For each of 7 crystals of space group C2/m, the table lists the lattice parameter c, maximum atomic spin moment, density and volume per atom. These are computed values, obtained with LDA as implemented in GPAW 26.7.0.

| crystal | c (Å) | max. spin moment of an atom (μB) | density (g/cm³) | volume per atom (Å³) |
|---|---|---|---|---|
| FeCoNi2 | 4.200 | 2.332 | 9.43 | 10.23 |
| Mn2P2O7 | 4.513 | 4.363 | 3.87 | 11.08 |
| V2Mn2O7 | 4.960 | 3.902 | 4.23 | 11.54 |
| MnCoNi2 | 4.173 | 0.679 | 9.67 | 9.92 |
| TaMnGe4 | 6.439 | 0.993 | 10.16 | 14.34 |
| Mn3Cd2O8 | 4.861 | 2.691 | 6.17 | 10.72 |
| V2MnInO8 | 6.360 | 3.322 | 4.58 | 12.06 |

No crystal in the table exceeds the maximum atomic spin moment of Mn2P2O7, which is 4.363 μB, and none falls below that of MnCoNi2, which is 0.679 μB. Crystals with a higher density mostly have a smaller maximum atomic spin moment. Compare TaMnGe4 with MnCoNi2. The density of TaMnGe4 is higher (10.16 g/cm³ against 9.67 g/cm³), while its maximum atomic spin moment is larger (0.993 μB against 0.679 μB), contrary to the tendency. If we separate the 4 crystals that contain oxygen from the rest, their mean maximum atomic spin moment is 3.570 μB, against 1.335 μB for the rest.